**Calculated band gaps for crystals of space group P3m1 that contain selenium**

Collected here are 8 crystals of space group P3m1 that contain selenium together with their band gaps, as calculated in GPAW 26.7.0 with MS2. The geometries were taken from an earlier relaxation with r2SCAN, a method different from the one used here. Only the mean atomic mass is not a calculated result. It is obtained from the formula.

| crystal | band gap (eV) | mean atomic mass (u) |
|---|---|---|
| Cd5Hg3SeS7 | 0.4 | 91.7 |
| MgHgSe2 | 0.6 | 95.7 |
| Cd3Pb3SeS5 | 0.6 | 99.8 |
| Zn3TeSeS | 0.6 | 72.5 |
| Mg5Hg3SeS7 | 0.9 | 64.2 |
| Zn3Cd3SeS5 | 1.5 | 64.4 |
| Mg3TeSeS | 2.1 | 51.9 |
| Mg4Se3S | 3.5 | 45.8 |

Of the crystals in the table, Mg4Se3S has the largest band gap, at 3.5 eV, while Cd5Hg3SeS7 has the smallest, at 0.4 eV. Crystals with a higher mean atomic mass tend to have a smaller band gap. One exception is Cd3Pb3SeS5, which has a higher mean atomic mass than Cd5Hg3SeS7 (99.8 u against 91.7 u) but a larger band gap (0.6 eV against 0.4 eV).